**A table of density and mean nearest-neighbour distance for crystals of space group Imm2**

For 12 crystals of space group Imm2, the density and mean nearest-neighbour distance given below were calculated with PET-MAD-S 1.6 in UPET 0.3.1. The column of mean atomic mass is fixed by the composition and does not depend on the calculations. Some of the crystals considered exist only on paper, and calculations of this kind cannot show whether all of them can be made.

| crystal | mean atomic mass (u) | density (g/cm³) | mean nearest-neighbour distance (Å) |
|---|---|---|---|
| SiGeO4 | 27 | 2.4 | 1.6332 |
| B5P3N2 | 17 | 3.1 | 1.7229 |
| Ga2In3N5 | 55 | 6.7 | 2.0156 |
| Y2AlIn2N5 | 50 | 6.6 | 2.2451 |
| Cu2GeSe3 | 73 | 5.6 | 2.3847 |
| AlGaSbP3 | 52 | 3.7 | 2.4234 |
| TiAl8Co4NiPt2 | 59 | 7.6 | 2.4722 |
| NiCuRu | 74 | 10.4 | 2.5135 |
| HfWSbP | 129 | 11.4 | 2.5707 |
| GaIn4Sb3P2 | 96 | 5.4 | 2.5747 |
| AlIn2Sb2As | 96 | 5.2 | 2.6168 |
| SnPb4Te3SeS | 144 | 7.5 | 3.0892 |

Ordered by mean nearest-neighbour distance, the crystals fall roughly into the same order of mean atomic mass. One departure from this trend concerns AlIn2Sb2As and HfWSbP. Although the mean nearest-neighbour distance of AlIn2Sb2As is larger (2.6168 Å versus 2.5707 Å), its mean atomic mass is lower (96 u versus 129 u). At the top of the mean nearest-neighbour distance scale stands SnPb4Te3SeS with 3.0892 Å, at the bottom SiGeO4 with 1.6332 Å.